**Screening of crystals that contain phosphorus by band gap, formation energy, volume per atom and density**

This table brings together the band gap, formation energy, volume per atom and density of 14 crystals that contain phosphorus. The numbers come from calculations with r2SCAN+D3(BJ) in GPAW 26.7.0.

| crystal | band gap (eV) | formation energy (eV/atom) | volume per atom (Å³) | density (g/cm³) |
|---|---|---|---|---|
| AlPS4 (P-42c) | 2.908 | -0.759 | 23.86 | 2.160 |
| Al4As3P (I-42m) | 1.704 | -0.635 | 22.04 | 3.425 |
| AlB3PN3 (Pmm2) | 1.847 | -0.622 | 11.33 | 2.425 |
| PBr3 (P6_3) | 3.291 | -0.604 | 33.44 | 3.360 |
| Zn2PBr (P3m1) | 0.235 | -0.535 | 23.19 | 4.326 |
| AlGaInP3 (P3m1) | 1.588 | -0.508 | 21.91 | 3.845 |
| B2PN (Cm) | 0.000 | -0.414 | 9.60 | 2.879 |
| Ga3SbP2 (I-4m2) | 0.922 | -0.349 | 22.73 | 4.783 |
| PI3 (P6_3) | 2.221 | -0.337 | 40.46 | 4.224 |
| B4PN3 (P-6m2) | 0.201 | -0.300 | 10.68 | 2.260 |
| AlPTe4 (I222) | 0.000 | -0.069 | 33.89 | 4.641 |
| Zn2PH (P-6m2) | 0.000 | 0.087 | 15.71 | 4.301 |
| InB5P2N4 (Amm2) | 0.000 | 0.088 | 12.61 | 3.149 |
| InBPN (P-6m2) | 0.000 | 0.293 | 17.31 | 4.090 |

Sorting the table by band gap shows that the formation energy mostly goes the other way, so a larger band gap tends to go with a lower formation energy. An exception to this trend shows up with PI3 and Zn2PBr. Although PI3 has the larger band gap of the two (2.221 eV against 0.235 eV), its formation energy is higher, at -0.337 eV/atom against -0.535 eV/atom.

Splitting the table helps here: crystals that contain indium (3 of them) average -0.042 eV/atom in formation energy, the remaining ones -0.412 eV/atom. The highest formation energy belongs to InBPN and the lowest formation energy to AlPS4, with 0.293 eV/atom and -0.759 eV/atom respectively.